Crystals of three elements: minimum direct gaps

Here we look at 6 crystals of three elements. Their minimum direct gaps were calculated with TASK in GPAW 26.7.0 and are given in the table. All structures used here had first been relaxed with rev-vdW-DF2. Note for the mean atomic mass: it comes from the formula alone, not from the calculations.

| crystal | mean atomic mass (u) | minimum direct gap (eV) |
|---|---|---|
| WMoS4 (P-6m2) | 68.0 | 1.67 |
| Y2Ge2O5 (P-3m1) | 44.8 | 1.49 |
| Sb2TeO2 (R3m) | 80.6 | 1.35 |
| In2PI (P-6m2) | 96.9 | 1.27 |
| WMo3Te8 (Pmm2) | 124.4 | 1.07 |
| Bi2TeO2 (R3m) | 115.5 | 0.99 |

Of the crystals in the table, WMoS4 has the largest minimum direct gap, at 1.67 eV, and Bi2TeO2 has the smallest minimum direct gap, at 0.99 eV. As a rule of thumb for this table, the mean atomic mass is lower in crystals whose minimum direct gap is larger. The tendency does not hold everywhere. Compare WMoS4 and Y2Ge2O5: the minimum direct gap is 1.67 eV for WMoS4 and 1.49 eV for Y2Ge2O5, while the mean atomic mass is 68.0 u for WMoS4 and 44.8 u for Y2Ge2O5, so the mean atomic mass of WMoS4 is higher. The mean minimum direct gap is 1.14 eV for the 3 crystals that contain tellurium and 1.48 eV for those that do not.